Films with (001) faces that contain oxygen: ionisation energy and band gap

Listed are 17 films with (001) faces that contain oxygen with their ionisation energy and band gap, as calculated with PBE in VASP. Structural relaxation preceded these calculations and was done with PBEsol.

```
crystal         crystal structure                     film  ionisation energy (eV)  band gap (eV)
ZrSiO4(001)                I4_1/a                    5.2 Å                     7.4          4.224
LaNbO4(001)                I4_1/a                   11.5 Å                     6.9          3.913
LiAlO2(001)              P4_12_12                    6.3 Å                     6.3          3.890
HfO2(001)                I4_1/amd                    5.2 Å                     5.9          3.833
ScTaO4(001)                  C2/m                   13.0 Å                     6.7          3.545
Hf3Si2O10(001)                  –   8 Å, Si at the surface                     7.2          3.432
ZrHfO4(001)                P2_1/c                    8.0 Å                     6.3          3.390
NbAlO4(001)                  C2/m                   18.5 Å                     6.8          3.211
MgTi2O5(001)                 Cmcm                    5.0 Å                     6.0          2.783
MgGeO3(001)                  C2/c                   10.2 Å                     6.3          2.460
Mg2ZnO3(001)               I4/mmm                   12.7 Å                     4.5          2.197
Bi2O3(001)                   Pccn                   11.2 Å                     5.5          1.731
SnSO(001)                   P2_13                   11.5 Å                     6.2          1.058
Zr3Se2O4(001)                   –   8 Å, Se at the surface                     5.8          0.842
Hf3V2O10(001)                   –    8 Å, V at the surface                     4.9          0.833
SnO2(001)                P4_2/mnm                    8.0 Å                     6.4          0.633
Mg2Cd3O5(001)                   –  12 Å, Mg at the surface                     4.9          0.605
```

The band gap ranges from 0.605 eV for Mg2Cd3O5(001) to 4.224 eV for ZrSiO4(001). A larger band gap generally goes with a higher ionisation energy in this set. The trend does not hold for HfO2(001) and SnO2(001). With 3.833 eV against 0.633 eV, the band gap of HfO2(001) is larger, while its ionisation energy, 5.9 eV against 6.4 eV, is lower.